**Table of work function and density of states near the Fermi level for films that contain hafnium**

Using SIESTA with PBEsol, work function and density of states near the Fermi level were computed for 10 films that contain hafnium, and these values make up the table below. Structural relaxation was not part of these runs: it had been done before with r2SCAN.

```
crystal        crystal structure    film  work function (eV)  DOS within 0.2 eV of the Fermi level (states/eV per atom)
Hf2CN(11-20)                R-3m   4.8 Å               3.108                                                      0.527
HfTaNbC3(110)               I4mm   6.7 Å               3.314                                                      0.225
ZrHfSn(10-10)              P-62m  20.0 Å               3.448                                                      0.772
HfAl2(10-10)            P6_3/mmc  13.5 Å               3.636                                                      0.438
HfTaN2(11-20)              P-6m2   9.0 Å               3.722                                                      0.492
HfTi3(0001)             P6_3/mmc   9.3 Å               3.861                                                      1.587
Hf2TiC3(110)              I4/mmm  11.3 Å               4.090                                                      0.152
HfNiGe2(100)              Pmn2_1   7.8 Å               4.118                                                      0.569
HfGe2(001)                  Cmcm   9.4 Å               4.181                                                      0.337
HfNi2Si2(100)             I4/mmm   7.4 Å               4.511                                                      0.821
```

For this set, knowing work function tells us little about density of states near the Fermi level. If only the 3 crystals that contain carbon are taken, the mean density of states near the Fermi level is 0.301 states/eV per atom. Without them it is 0.717 states/eV per atom.